Calculated values of the minimum direct gap, formation energy, effective electron mass and mean nearest-neighbour distance for 7 crystals that contain tantalum are collected in the table. The calculations used vdW-DF-C09 in SIESTA 5.4.2.

| crystal | minimum direct gap (eV) | formation energy (eV/atom) | electron mass (mₑ) | mean nearest-neighbour distance (Å) |
|---|---|---|---|---|
| ScTaO4 (Pc) | 3.16 | -3.50 | 1.342 | 2.001 |
| Ta3VS10 (Pm) | 0.73 | -0.79 | 0.939 | 2.229 |
| Ba2TaAlO6 (Fm-3m) | 3.57 | -3.50 | 0.834 | 2.147 |
| Li2TaSbO6 (R3) | 2.98 | -2.33 | 0.704 | 1.972 |
| Na2TaNbO6 (R3) | 2.55 | -2.90 | 0.625 | 2.020 |
| Li2TaSbO6 (R-3) | 2.94 | -2.33 | 0.618 | 1.966 |
| TaSbO5 (Pm) | 1.41 | -2.01 | 0.479 | 1.939 |

The minimum direct gap ranges from 0.73 eV for Ta3VS10 to 3.57 eV for Ba2TaAlO6. In most cases, a crystal with a higher formation energy has a smaller minimum direct gap. Against this tendency, Li2TaSbO6 (R3) has a higher formation energy than Na2TaNbO6 (-2.33 eV/atom against -2.90 eV/atom) and still a larger minimum direct gap (2.98 eV against 2.55 eV).